Here we have 6 crystals that contain cobalt, and for each of them the Fermi velocity, density of states near the Fermi level and mean nearest-neighbour distance as calculated with vdW-DF-cx. The calculations were run in VASP 6.6.1.

| crystal | mean Fermi velocity (×10⁵ m/s) | DOS within 0.2 eV of the Fermi level (states/eV per atom) | mean nearest-neighbour distance (Å) |
|---|---|---|---|
| CoRu (Cmmm) | 3.19 | 1.64 | 2.512 |
| CoO (rock salt) | 1.36 | 2.04 | 2.081 |
| AlGaCo2 (P4/mmm) | 2.42 | 0.60 | 2.454 |
| CoNiPtRu (Pmmm) | 2.63 | 1.68 | 2.563 |
| MnFeCoNi (Pmmm) | 2.47 | 1.44 | 2.447 |
| FeCoNiPd (Pmmm) | 3.54 | 0.74 | 2.530 |

If we compare the Fermi velocity with the mean nearest-neighbour distance, we find that the two rise together for the most part. The tendency does not always hold. For CoRu the Fermi velocity is 3.19 ×10⁵ m/s, for CoNiPtRu it is 2.63 ×10⁵ m/s. The mean nearest-neighbour distance of CoRu is 2.512 Å, which is smaller than the 2.563 Å of CoNiPtRu. Of all the crystals listed, FeCoNiPd has the highest Fermi velocity (3.54 ×10⁵ m/s) and CoO the lowest (1.36 ×10⁵ m/s).